For 8 crystals of four elements, we collect here the degree of spin polarisation near the Fermi level, net spin moment per atom and density of states near the Fermi level as obtained from r2SCAN calculations carried out in VASP. Structural relaxation had been carried out beforehand with PBEsol, and these structures were used without change. The mean atomic mass listed in the table follows from the formula alone and was not computed.

```
crystal,structure,mean atomic mass (u),degree of spin polarisation (%),net moment per atom (μB),DOS within 0.2 eV of the Fermi level (states/eV per atom)
Li2CoCuO4,I-4m2,25,10.8,0.30,0.4
Sr2RuSnO6,P4/mmm,49,90.7,0.20,0.2
NaTiIN,R3m,53,87.9,0.25,0.2
MnCoNi5Pd,Pmm2,64,63.1,1.15,0.8
CoNi2PtB2,Fmm2,66,10.6,0.23,0.6
CaCoNiSb2,I-4m2,80,28.7,0.30,0.5
MnFePdPt,Cmmm,103,60.8,1.94,0.7
FeCoAuPd,Pmmm,105,64.6,1.39,0.6
```

In terms of net spin moment per atom, the table spans from Sr2RuSnO6, at 0.20 μB, up to MnFePdPt, at 1.94 μB. On the whole, the density of states near the Fermi level is higher where the net spin moment per atom is larger, although the trend is not strict. Not every pair follows this pattern. Although Li2CoCuO4 has a larger net spin moment per atom than CoNi2PtB2, 0.30 μB versus 0.23 μB, its density of states near the Fermi level of 0.4 states/eV per atom is lower than that of CoNi2PtB2, which is 0.6 states/eV per atom. If we separate the 3 crystals that contain palladium from the rest, their mean net spin moment per atom is 1.49 μB, against 0.26 μB for the others.